The Young's modulus and lattice parameter a reported here for 6 crystals of space group P6_3/mmc that contain phosphorus are calculated values. I obtained them with PBE, as implemented in VASP, and list them in the table.

| crystal | Young's modulus (GPa) | a (Å) |
|---|---|---|
| SrGa2P2 | 106.5 | 3.942 |
| MgGa2P2 | 104.5 | 3.768 |
| K3P | 15.9 | 5.739 |
| Li3P | 80.9 | 4.226 |
| Na3P | 36.7 | 4.963 |
| CaGa2P2 | 112.4 | 3.869 |

In this set, the Young's modulus is highest for CaGa2P2 and lowest for K3P, at 112.4 GPa and 15.9 GPa respectively. I observe a general tendency for the Young's modulus to be lower in crystals whose lattice parameter a is larger, with some exceptions. This does not hold for SrGa2P2 and MgGa2P2. Although SrGa2P2 has the larger lattice parameter a (3.942 Å against 3.768 Å), its Young's modulus (106.5 GPa) is higher than that of MgGa2P2 (104.5 GPa). I find a mean Young's modulus of 107.8 GPa for the 3 crystals that contain gallium, and of 44.5 GPa for the rest.